# Table of density of states near the Fermi level, net spin moment per atom and degree of spin polarisation near the Fermi level for crystals that contain cobalt

Below are density of states near the Fermi level, net spin moment per atom and degree of spin polarisation near the Fermi level of 12 crystals that contain cobalt. We calculated them with FLEUR MaX-R8.1 at the PBEsol level. Note on the mass column: these values come from the formulas, not from the calculations.

| crystal | structure | DOS within 0.2 eV of the Fermi level (states/eV per atom) | net moment per atom (μB) | mean atomic mass (u) | degree of spin polarisation (%) |
|---|---|---|---|---|---|
| Co3PdPt2 | P3m1 | 1.0 | 1.05 | 112.2 | 59.6 |
| CoIrMo2 | P3m1 | 1.0 | 0.16 | 110.8 | 19.7 |
| CoPd | CsCl type | 1.6 | 1.11 | 82.7 | 87.6 |
| CoCu4Ag3 | Pmm2 | 0.7 | 0.15 | 79.6 | 64.4 |
| CoNiPd | I4mm | 1.2 | 0.94 | 74.7 | 79.0 |
| Mn2CdCo | F-43m | 1.0 | 1.81 | 70.3 | 1.5 |
| FeCo6Pd | Pmm2 | 0.9 | 1.59 | 64.5 | 66.4 |
| Fe5Co4Pd | P4/mmm | 0.7 | 2.11 | 62.1 | 62.8 |
| V2MnCo | P4/mmm | 0.9 | 0.38 | 53.9 | 39.6 |
| MgMn2Co | F-43m | 0.8 | 1.75 | 48.3 | 21.3 |
| Al2CoNi | R3m | 1.0 | 0.30 | 42.9 | 43.1 |
| CaCo2O6 | P-31m | 0.5 | 0.44 | 28.2 | 94.2 |

CaCo2O6 has the highest degree of spin polarisation near the Fermi level here (94.2 %). Mn2CdCo has the lowest (1.5 %). Sorting by degree of spin polarisation near the Fermi level does not bring any clear order into the density of states near the Fermi level. Averaged over the 3 crystals that contain manganese, the degree of spin polarisation near the Fermi level is 20.8 %. For the rest it is 64.1 %.